### Computed work function and maximum atomic spin moment for films with (100) faces

The work function and maximum atomic spin moment given here for 9 films with (100) faces are results of RPBE calculations run in SIESTA. The geometries used here come from an earlier relaxation with PBEsol.

| crystal | crystal structure | film | work function (eV) | max. spin moment of an atom (μB) |
|---|---|---|---|---|
| TiNbO4(100) | I-4m2 | 5.9 Å | 3.44 | 0.216 |
| Ni4Pt(100) | C2/m | 10.8 Å | 4.44 | 0.781 |
| Sr2NbRuO6(100) | I4/m | 11.1 Å | 3.55 | 0.864 |
| VO2(100) | rutile | 4.5 Å | 5.22 | 1.042 |
| CoNiRu(100) | P2_1/m | 8.7 Å | 4.25 | 1.540 |
| NbVO4(100) | I-4m2 | 7.7 Å | 4.25 | 1.781 |
| Mn2Fe2Co(100) | C2/m | 11.5 Å | 3.51 | 3.346 |
| Mn2FeSn(100) | Ama2 | 6.3 Å | 4.02 | 3.559 |
| Mn2Sb(100) | P4/nmm | 3.9 Å | 3.88 | 3.563 |

The maximum atomic spin moment and the work function appear unrelated across these crystals. The largest maximum atomic spin moment in the table belongs to Mn2Sb(100), at 3.563 μB, and the smallest to TiNbO4(100), at 0.216 μB.